On the mean nearest-neighbour distance, density and formation energy of crystals of two elements

Here we turn to 10 crystals of two elements. Their mean nearest-neighbour distance, density and formation energy, as listed in the table, come from calculations with PBEsol performed in GPAW. Strictly speaking, the mean atomic mass is not an outcome of the calculations but a consequence of the composition given by the formula.

| crystal | mean atomic mass (u) | mean nearest-neighbour distance (Å) | density (g/cm³) | formation energy (eV/atom) |
|---|---|---|---|---|
| SnO2 (Imma) | 50.2 | 1.97 | 3.9 | -1.4616 |
| MgS2 (R-3m) | 29.5 | 2.26 | 2.4 | -0.8893 |
| CO2 (P6_422) | 14.7 | 1.39 | 3.0 | -0.7223 |
| GaPd2 (P-62m) | 94.2 | 2.58 | 10.9 | -0.6238 |
| CaGe2 (I4/mmm) | 61.8 | 2.82 | 4.8 | -0.3549 |
| Co5B2 (C2/c) | 45.2 | 2.00 | 8.4 | -0.2248 |
| SrRh2 (cubic Laves) | 97.8 | 2.86 | 8.7 | -0.2132 |
| Al3Ga2 (Immm) | 44.1 | 2.79 | 4.4 | 0.0097 |
| Sc3Cu (Cu3Au type) | 49.6 | 3.02 | 4.2 | 0.0385 |
| Mg2Cd (antifluorite) | 53.7 | 2.88 | 3.6 | 0.0401 |

Where the formation energy is higher, the mean nearest-neighbour distance is usually larger too. The tendency is not without exceptions. Thus Co5B2 has a higher formation energy than GaPd2 (-0.2248 eV/atom against -0.6238 eV/atom), yet its mean nearest-neighbour distance is smaller: 2.00 Å compared with 2.58 Å. The mean nearest-neighbour distance ranges from 1.39 Å for CO2 to 3.02 Å for Sc3Cu.